This table covers 6 point defects in crystals that contain nickel. Their maximum atomic spin moment, distance to the site's neighbours, density of states near the Fermi level and change in volume per atom were calculated in GPAW 26.7.0 at the PBEsol level.

```json
[
  {"crystal": "FeNi6Pt", "crystal structure": "P4/mmm", "defect": "16.7% Au", "max. spin moment of an atom (μB)": 2.816, "mean distance to neighbours (Å)": 2.6564, "DOS within 0.4 eV of the Fermi level (states/eV per atom)": 1.096, "change in volume (%)": 8.1},
  {"crystal": "Fe3Co4Ni5", "crystal structure": "Pmm2", "defect": "25% Au", "max. spin moment of an atom (μB)": 2.858, "mean distance to neighbours (Å)": 2.5897, "DOS within 0.4 eV of the Fermi level (states/eV per atom)": 0.843, "change in volume (%)": 5.6},
  {"crystal": "MnNi3", "crystal structure": "Cu3Au type", "defect": "16.7% Al", "max. spin moment of an atom (μB)": 3.146, "mean distance to neighbours (Å)": 2.5208, "DOS within 0.4 eV of the Fermi level (states/eV per atom)": 0.661, "change in volume (%)": 4.5},
  {"crystal": "Cr2NiO4", "crystal structure": "spinel", "defect": "Au-doped, cell of 28 atoms", "max. spin moment of an atom (μB)": 2.552, "mean distance to neighbours (Å)": 2.1486, "DOS within 0.4 eV of the Fermi level (states/eV per atom)": 0.475, "change in volume (%)": 3.5},
  {"crystal": "Al4Co2NiAg", "crystal structure": "Pmmm", "defect": "25% Au", "max. spin moment of an atom (μB)": 0.665, "mean distance to neighbours (Å)": 2.6051, "DOS within 0.4 eV of the Fermi level (states/eV per atom)": 0.451, "change in volume (%)": 4.8},
  {"crystal": "MnNiSb", "crystal structure": "half-Heusler", "defect": "25% Ge", "max. spin moment of an atom (μB)": 3.470, "mean distance to neighbours (Å)": 2.4267, "DOS within 0.4 eV of the Fermi level (states/eV per atom)": 0.309, "change in volume (%)": -3.9}
]
```

The highest density of states near the Fermi level in the table belongs to FeNi6Pt with 16.7% Au (1.096 states/eV per atom), the lowest to MnNiSb with 25% Ge (0.309 states/eV per atom). Looking across the table, density of states near the Fermi level and change in volume per atom mostly move together, a higher density of states near the Fermi level usually meaning a larger change in volume per atom. Compare MnNi3 with 16.7% Al and Al4Co2NiAg with 25% Au: MnNi3 with 16.7% Al has the higher density of states near the Fermi level, 0.661 states/eV per atom against 0.451 states/eV per atom, yet its change in volume per atom of 4.5 % is smaller than the 4.8 % found for Al4Co2NiAg with 25% Au.